For 7 point defects in crystals that contain hafnium, substitution energy and density of states near the Fermi level were calculated with CP2K at the rev-vdW-DF2 level, and the results are collected below.

| crystal | crystal structure | defect | substitution energy (eV) | DOS within 0.4 eV of the Fermi level (states/eV per atom) |
|---|---|---|---|---|
| ZrHfV4 | F-43m | W-doped, cell of 24 atoms | 0.0 | 1.68 |
| HfTaTe4 | P-3m1 | Bi-doped, cell of 24 atoms | 3.5 | 0.49 |
| Hf2TeSe3 | P3m1 | Cl-doped, cell of 24 atoms | -0.8 | 0.43 |
| HfTaC2 | R-3m | W-doped, cell of 28 atoms | 1.6 | 0.28 |
| HfSnTe2S2 | Imma | Bi-doped, cell of 24 atoms | 0.7 | 0.28 |
| HfTiSe4 | P-3m1 | Al-doped, cell of 24 atoms | 2.5 | 0.27 |
| HfTe2 | CdI2 type | As-doped, cell of 27 atoms | 0.7 | 0.23 |

Among these crystals, Bi-doped HfTaTe4 has the highest substitution energy (3.5 eV) and Cl-doped Hf2TeSe3 the lowest (-0.8 eV). No clear connection between density of states near the Fermi level and substitution energy appears in these results.

In these results, defects are neutral and energies refer to atoms exchanged with the pure elements.